### A table of density and mean nearest-neighbour distance for crystals of two elements

We calculated the density and mean nearest-neighbour distance of 10 crystals of two elements with WC, using SIESTA 5.4.2, and collected the results in the table. The mean atomic mass is not a calculated result. It follows directly from the formula.

| crystal | structure | density (g/cm³) | mean atomic mass (u) | mean nearest-neighbour distance (Å) |
|---|---|---|---|---|
| HfRe2 | P6_3/mmc | 17.94 | 183.6 | 2.728 |
| PbO | rock salt | 10.50 | 111.6 | 2.603 |
| Au2S | Pn-3m | 9.75 | 142.0 | 2.275 |
| VMo | CsCl type | 8.61 | 73.4 | 2.640 |
| AlCu3 | Fm-3m | 7.54 | 54.4 | 2.497 |
| AlAg | P4/mmm | 6.86 | 67.4 | 2.836 |
| Ta2O5 | Pbam | 6.17 | 63.1 | 1.862 |
| Ge5Pb | C2/m | 6.05 | 95.1 | 2.525 |
| Zn3Sb2 | Pn-3m | 5.91 | 87.9 | 2.717 |
| CuSe | P6_3/mmc | 5.90 | 71.3 | 2.372 |

- AlAg has the largest mean nearest-neighbour distance, 2.836 Å, and Ta2O5 the smallest, 1.862 Å.
- Knowing the mean nearest-neighbour distance of a crystal here tells you little about its mean atomic mass.
- A similar mean nearest-neighbour distance does not mean a similar mean atomic mass. HfRe2 and Zn3Sb2 have a mean nearest-neighbour distance of 2.728 Å and 2.717 Å, but a mean atomic mass of 183.6 u and 87.9 u.